The table below lists the minimum direct gap and volume per atom of 12 crystals that contain titanium, all calculated with PBE in ABINIT 10.8.3.

| crystal | minimum direct gap (eV) | volume per atom (Å³) |
|---|---|---|
| Ti2SnO6 (C222) | 3.47 | 21.32 |
| Ti2GeO6 (C2) | 3.80 | 18.20 |
| NaZrTiBiO6 (Cm) | 3.22 | 16.59 |
| TiSi2O6 (C2) | 4.26 | 15.35 |
| ZrTiPb2O6 (Pmm2) | 2.44 | 14.39 |
| HfTiPb2O6 (P4/mmm) | 1.74 | 13.46 |
| CaTi2PbO6 (I4mm) | 2.36 | 13.40 |
| BaTiO3 (R3m) | 3.09 | 13.33 |
| ZrHfTi2O8 (C222) | 2.25 | 13.03 |
| Mg2HfTiO6 (Fm-3m) | 1.17 | 12.34 |
| BaTiAl2O6 (I-42m) | 1.81 | 10.87 |
| TiO2 (Pbcn) | 2.65 | 10.49 |

- Of all crystals in the table, TiSi2O6 has the largest minimum direct gap (4.26 eV) and Mg2HfTiO6 the smallest minimum direct gap (1.17 eV).
- On the whole, the volume per atom and the minimum direct gap go up together: a larger volume per atom tends to come with a larger minimum direct gap.
- HfTiPb2O6 and TiO2 go the other way. Although the volume per atom of HfTiPb2O6 (13.46 Å³) is larger than that of TiO2 (10.49 Å³), the minimum direct gap of HfTiPb2O6 (1.74 eV) is smaller than that of TiO2 (2.65 eV).